For 18 crystals of space group R3m that contain phosphorus, the isotopically pure lattice thermal conductivity at 300 K, elastic constant C44 and bulk modulus were calculated with PBEsol using the unnamed code, and the results are collected in the table.

| crystal | lattice thermal conductivity at 300 K, single isotopes (W/(m K)) | C44 (GPa) | bulk modulus (GPa) |
|---|---|---|---|
| B7Sb2As2P3 | 173 | 107.42 | 136.9 |
| AlGa4P5 | 56 | 45.47 | 85.4 |
| AlGa4As2P3 | 28 | 41.94 | 78.8 |
| Al5As3P2 | 42 | 36.89 | 77.8 |
| Ga3In2P5 | 29 | 36.28 | 75.5 |
| Al7As6P | 47 | 35.61 | 74.2 |
| Al3In2As2P3 | 19 | 31.76 | 72.3 |
| Ga5SbAsP3 | 19 | 38.07 | 71.2 |
| Al7Sb2As2P3 | 19 | 32.03 | 70.3 |
| Ga2In5P7 | 27 | 31.34 | 70.2 |
| Ga5SbAs3P | 19 | 35.87 | 66.4 |
| Ga4SbAs2P | 20 | 35.34 | 65.8 |
| AlIn4As2P3 | 17 | 27.29 | 65.0 |
| Ga5Sb3P2 | 15 | 32.10 | 60.4 |
| In5As3P2 | 23 | 24.95 | 59.6 |
| In7As6P | 19 | 23.69 | 56.9 |
| In5SbAs3P | 10 | 22.26 | 53.9 |
| In4SbAs2P | 10 | 22.00 | 53.5 |

The highest elastic constant C44 in the table was found for B7Sb2As2P3 (107.42 GPa), the lowest elastic constant C44 for In4SbAs2P (22.00 GPa). Across the table, the elastic constant C44 was generally higher for crystals whose bulk modulus was higher. Al3In2As2P3 did not follow this tendency. Its bulk modulus was higher than that of Ga5SbAs3P (72.3 GPa against 66.4 GPa), yet its elastic constant C44 was lower, at 31.76 GPa against 35.87 GPa. Splitting the table gave a mean elastic constant C44 of 27.45 GPa for the 8 crystals that contain indium and of 44.07 GPa for the rest.